Using LDA in CP2K 2026.2, I worked out the density of states near the Fermi level, lattice parameter a and density for 15 crystals with the hcp structure, and these calculated values make up the table below.

| crystal | DOS within 0.2 eV of the Fermi level (states/eV per atom) | a (Å) | density (g/cm³) |
|---|---|---|---|
| Zn | 0.2 | 2.56 | 7.87 |
| Ag | 0.3 | 2.85 | 10.95 |
| Cu | 0.3 | 2.50 | 9.49 |
| Al | 0.4 | 2.80 | 2.84 |
| Ge | 0.4 | 2.90 | 6.65 |
| Sn | 0.5 | 3.35 | 7.66 |
| K | 0.7 | 4.57 | 0.97 |
| Co | 0.8 | 2.44 | 9.67 |
| Zr | 1.0 | 3.15 | 6.94 |
| Ti | 1.1 | 2.86 | 4.91 |
| Fe | 1.1 | 2.41 | 9.66 |
| La | 1.7 | 3.66 | 6.53 |
| Sc | 1.9 | 3.24 | 3.27 |
| Y | 1.9 | 3.54 | 4.91 |
| Ni | 1.9 | 2.42 | 9.64 |

Looking at the lattice parameter a, the two ends of the range are K at 4.57 Å and Fe at 2.41 Å. Broadly speaking, the lattice parameter a falls as the density rises, though there are some exceptions. Sn and Al are a case where the tendency fails, since Sn has the higher density (7.66 g/cm³ compared with 2.84 g/cm³) but a lattice parameter a that is larger (3.35 Å compared with 2.80 Å). As is usual for LDA, the volumes are likely to be slightly too small and the densities therefore slightly too high.